Here we give calculated density, lattice parameter c and band gap for 6 crystals of space group P-3m1 that contain arsenic. All values come from LDA runs in Quantum ESPRESSO.

<table>
<tr><th>crystal</th><th>density (g/cm³)</th><th>c (Å)</th><th>band gap (eV)</th></tr>
<tr><td>MgBe2As2</td><td>4.18</td><td>6.3311</td><td>0.27</td></tr>
<tr><td>CaCd2As2</td><td>6.09</td><td>6.9856</td><td>0.25</td></tr>
<tr><td>SrCd2As2</td><td>6.35</td><td>7.2387</td><td>0.17</td></tr>
<tr><td>SrMg2As2</td><td>4.00</td><td>7.2440</td><td>1.18</td></tr>
<tr><td>BaCd2As2</td><td>6.57</td><td>7.5335</td><td>0.24</td></tr>
<tr><td>AlIn2As3</td><td>6.47</td><td>9.4688</td><td>0.00</td></tr>
</table>

- Of all entries, SrMg2As2 has the largest band gap, at 1.18 eV, and AlIn2As3 the smallest, at 0.00 eV.
- As the band gap rises, the density mostly drops, though not in every case.
- BaCd2As2 runs against this trend: its band gap is larger than that of SrCd2As2 (0.24 eV against 0.17 eV), yet its density, at 6.57 g/cm³, is higher than the 6.35 g/cm³ of SrCd2As2.
- In the series CaCd2As2 0.25 eV, SrCd2As2 0.17 eV, BaCd2As2 0.24 eV, the band gap neither rises nor falls all the way.